## Mean nearest-neighbour distance, lattice parameter c and formation energy for a set of crystals of the NiAs type: calculated values

This section reports calculated mean nearest-neighbour distance, lattice parameter c and formation energy for 11 crystals of the NiAs type. All values were obtained with revTPSS as implemented in VASP.

| crystal | mean nearest-neighbour distance (Å) | c (Å) | formation energy (eV/atom) |
|---|---|---|---|
| SiC | 2.026 | 4.73 | 0.314 |
| NbN | 2.225 | 5.61 | −1.086 |
| BAs | 2.301 | 5.46 | 0.899 |
| PaN | 2.476 | 6.07 | −1.205 |
| MgSe | 2.744 | 6.44 | −1.357 |
| AgSn | 2.804 | 5.51 | −0.005 |
| CdSe | 2.851 | 6.64 | −0.470 |
| ZrTe | 2.912 | 7.94 | −0.972 |
| InSb | 3.031 | 7.33 | 0.040 |
| InSn | 3.049 | 6.57 | 0.084 |
| PbTe | 3.272 | 7.91 | −0.353 |

A larger lattice parameter c mostly goes together with a larger mean nearest-neighbour distance in this table. The tendency does not hold for PaN and AgSn: with 6.07 Å the lattice parameter c of PaN is larger than the 5.51 Å of AgSn, while the mean nearest-neighbour distance of PaN, 2.476 Å, is smaller than that of AgSn, 2.804 Å.